# Calculated maximum atomic spin moment and gap between filled and empty levels of point defects in crystals that contain oxygen

The table lists maximum atomic spin moment and gap between filled and empty levels for 7 point defects in crystals that contain oxygen, calculated with LDA in SIESTA 5.4.2. All crystal structures had been relaxed with PBE before these calculations.

| crystal | crystal structure | defect | max. spin moment of an atom (μB) | gap between filled and empty levels (eV) |
|---|---|---|---|---|
| NbBO4 | I4_1/amd | Nb vacancy, cell of 35 atoms | 0.6 | 0.000 |
| Nb2O5 | C2/c | N-doped, cell of 28 atoms | 0.6 | 0.233 |
| MgZnCdO3 | P-3m1 | Mg vacancy, cell of 47 atoms | 0.2 | 0.000 |
| PbTiO3 | Cmm2 | P-doped, −2.4% biaxial strain in the (110) plane, cell of 40 atoms | 0.5 | 0.055 |
| ZrO2 | P4_2/nmc | Sb-doped, cell of 24 atoms | 0.2 | 0.150 |
| Mg2TiO4 | spinel | Ti vacancy, cell of 27 atoms | 0.8 | 0.000 |
| LiSiNO | Pca2_1 | N vacancy, cell of 31 atoms | 0.3 | 0.424 |

In this set, the gap between filled and empty levels does not follow the maximum atomic spin moment in any clear way.